Using LDA in VASP 6.6.1, we calculated the distance to the site's neighbours, maximum gap near the Fermi level and maximum atomic spin moment of 7 point defects in crystals that contain calcium, and the results are listed below.

| crystal | crystal structure | defect | mean distance to neighbours (Å) | max. gap near the Fermi level (eV) | max. spin moment of an atom (μB) |
|---|---|---|---|---|---|
| Ba2CaMoO6 | I4/m | 16.7% F | 2.2099 | 2.38 | 0.7 |
| SrCaO2 | R-3m | N-doped, cell of 28 atoms | 2.4918 | 2.27 | 0.5 |
| CaClF | P4/nmm | 12.5% O, +0.75% biaxial strain in the (001) plane | 2.2813 | 4.84 | 0.5 |
| BaCaCl2F2 | P4mm | 12.5% S | 3.3283 | 3.73 | 0.4 |
| CaLi6Cl8 | Fm-3m | Pb-doped, cell of 30 atoms | 2.9789 | 3.01 | 0.3 |
| CaHf2O5 | Cmcm | H-doped, cell of 32 atoms | 2.2902 | 4.16 | 0.1 |
| CaZrO3 | P3m1 | Sc-doped, +2% biaxial strain in the (0001) plane, cell of 30 atoms | 2.0280 | 3.45 | 0.1 |

No clear pattern connects distance to the site's neighbours with maximum gap near the Fermi level across the table. The largest distance to the site's neighbours in the table belongs to BaCaCl2F2 with 12.5% S (3.3283 Å). The smallest distance to the site's neighbours belongs to Sc-doped CaZrO3 (2.0280 Å).